## Work function and density of states near the Fermi level in sheets that contain selenium

With PBEsol in GPAW, we calculate the work function and density of states near the Fermi level of 19 sheets that contain selenium and list them below.

```json
[
  {"crystal": "GaSbSe3", "work function (eV)": 5.2, "DOS within 0.2 eV of the Fermi level (states/eV per atom)": 0.31},
  {"crystal": "PtWSe2S2", "work function (eV)": 5.1, "DOS within 0.2 eV of the Fermi level (states/eV per atom)": 0.48},
  {"crystal": "Cd2TeSe", "work function (eV)": 4.7, "DOS within 0.2 eV of the Fermi level (states/eV per atom)": 0.24},
  {"crystal": "WSnSe2S2", "work function (eV)": 5.3, "DOS within 0.2 eV of the Fermi level (states/eV per atom)": 0.32},
  {"crystal": "Mo3Se4", "work function (eV)": 4.8, "DOS within 0.2 eV of the Fermi level (states/eV per atom)": 0.57},
  {"crystal": "NbMoSe2S2", "work function (eV)": 5.8, "DOS within 0.2 eV of the Fermi level (states/eV per atom)": 0.68},
  {"crystal": "TiWSe4", "work function (eV)": 5.5, "DOS within 0.2 eV of the Fermi level (states/eV per atom)": 0.51},
  {"crystal": "Hf4MoSe10", "work function (eV)": 5.4, "DOS within 0.2 eV of the Fermi level (states/eV per atom)": 0.45},
  {"crystal": "Ga2Te2Se", "work function (eV)": 5.1, "DOS within 0.2 eV of the Fermi level (states/eV per atom)": 0.38},
  {"crystal": "W3Se4", "work function (eV)": 4.5, "DOS within 0.2 eV of the Fermi level (states/eV per atom)": 0.43},
  {"crystal": "TiMo2Se6", "work function (eV)": 5.2, "DOS within 0.2 eV of the Fermi level (states/eV per atom)": 0.30},
  {"crystal": "VSnSe2S2", "work function (eV)": 5.6, "DOS within 0.2 eV of the Fermi level (states/eV per atom)": 0.38},
  {"crystal": "TiReSe4", "work function (eV)": 5.3, "DOS within 0.2 eV of the Fermi level (states/eV per atom)": 0.43},
  {"crystal": "HfWSe4", "work function (eV)": 4.9, "DOS within 0.2 eV of the Fermi level (states/eV per atom)": 0.54},
  {"crystal": "WSnSe4", "work function (eV)": 5.1, "DOS within 0.2 eV of the Fermi level (states/eV per atom)": 0.44},
  {"crystal": "ZrHf2TaSe8", "work function (eV)": 5.1, "DOS within 0.2 eV of the Fermi level (states/eV per atom)": 0.31},
  {"crystal": "WSeC", "work function (eV)": 4.1, "DOS within 0.2 eV of the Fermi level (states/eV per atom)": 0.30},
  {"crystal": "WMo3Se12", "work function (eV)": 5.0, "DOS within 0.2 eV of the Fermi level (states/eV per atom)": 0.41},
  {"crystal": "AlPTe2Se2", "work function (eV)": 5.2, "DOS within 0.2 eV of the Fermi level (states/eV per atom)": 0.40}
]
```

Of all entries, NbMoSe2S2 shows the largest work function (5.8 eV), while WSeC shows the smallest work function (4.1 eV). Here the work function gives no clear guide to the density of states near the Fermi level.